# Maximum shift of a host atom, outward shift of the neighbours, defect formation energy and density of states near the Fermi level calculated for point defects in crystals that contain molybdenum

The values in the table were obtained from PBE+D3(BJ) calculations in GPAW and cover the maximum shift of a host atom, outward shift of the neighbours, defect formation energy and density of states near the Fermi level of 9 point defects in crystals that contain molybdenum.

```
crystal    crystal structure                                       defect  max. shift of a host atom (Å)  mean outward shift of neighbours (Å)  defect formation energy (eV)  DOS within 0.4 eV of the Fermi level (states/eV per atom)
TaWMo2S8                Pmm2   Mo vacancy (site 2 of 2), cell of 23 atoms                            0.1                                 0.023                         6.939                                                      0.589
TaMoSe3S                P3m1                 Ta vacancy, cell of 23 atoms                            0.1                                -0.006                         3.827                                                      0.246
TaMoSe2S2              P-6m2          Se-on-Mo antisite, cell of 24 atoms                            0.2                                 0.110                         4.766                                                      0.521
TiMoSe4                P-6m2  Se vacancy (next to 3 Ti), cell of 23 atoms                            0.6                                 0.253                         1.762                                                      0.302
NbMoS4                 P-6m2           S-on-Nb antisite, cell of 24 atoms                            0.1                                 0.044                         4.672                                                      0.205
VMoS4                  P-6m2           S-on-Mo antisite, cell of 24 atoms                            0.1                                 0.030                         5.827                                                      0.433
Ta2WMoS8                Pmm2   Ta vacancy (site 1 of 2), cell of 23 atoms                            0.1                                 0.027                         6.375                                                      0.490
VMoSe2S2               P-6m2                  V vacancy, cell of 23 atoms                            0.1                                 0.087                         5.402                                                      0.469
TaMoS4                 P-6m2          Mo-on-Ta antisite, cell of 24 atoms                            0.0                                -0.029                         0.433                                                      0.282
```

A higher density of states near the Fermi level tended to go with a higher defect formation energy in this set. The Se-on-Mo antisite in TaMoSe2S2 did not follow this tendency. Its density of states near the Fermi level was higher than that of the S-on-Mo antisite in VMoS4 (0.521 states/eV per atom against 0.433 states/eV per atom), yet its defect formation energy was lower, at 4.766 eV against 5.827 eV. The Mo vacancy in TaWMo2S8 gave the highest density of states near the Fermi level of all the crystals listed (0.589 states/eV per atom), and the S-on-Nb antisite in NbMoS4 gave the lowest density of states near the Fermi level (0.205 states/eV per atom).

Each defect was neutral, and its energy was calculated for exchange of atoms with the pure elements.